This table contains the band gap, ionisation energy and electron affinity of 12 single layers. All values were obtained from calculations with PBE in GPAW. Structural relaxation had been carried out beforehand with PBE+D3(BJ), and the resulting structures were used without further change.

```
crystal	band gap (eV)	ionisation energy (eV)	electron affinity (eV)
CaHBr	4.25	7.01	2.76
MnPbI2Cl2	2.18	5.76	3.58
MoSe2	1.52	5.27	3.75
HfBrN	2.13	6.10	3.96
CdCl2	3.94	7.98	4.04
InSe	1.70	5.78	4.08
Sc2CdSe4	1.30	5.42	4.12
CrSiTe3	0.40	4.85	4.45
SnSe2	0.81	5.78	4.98
NiBr2	0.81	5.90	5.10
NaLiNb2Br12	1.48	6.69	5.22
CuCl2	0.23	6.60	6.37
```

The band gap and the electron affinity tend to move in opposite directions: crystals with a larger band gap mostly show a smaller electron affinity. NaLiNb2Br12 departs from this tendency: its band gap is larger than that of CrSiTe3 (1.48 eV against 0.40 eV), yet its electron affinity is larger (5.22 eV against 4.45 eV). The band gap ranges from 0.23 eV for CuCl2 to 4.25 eV for CaHBr.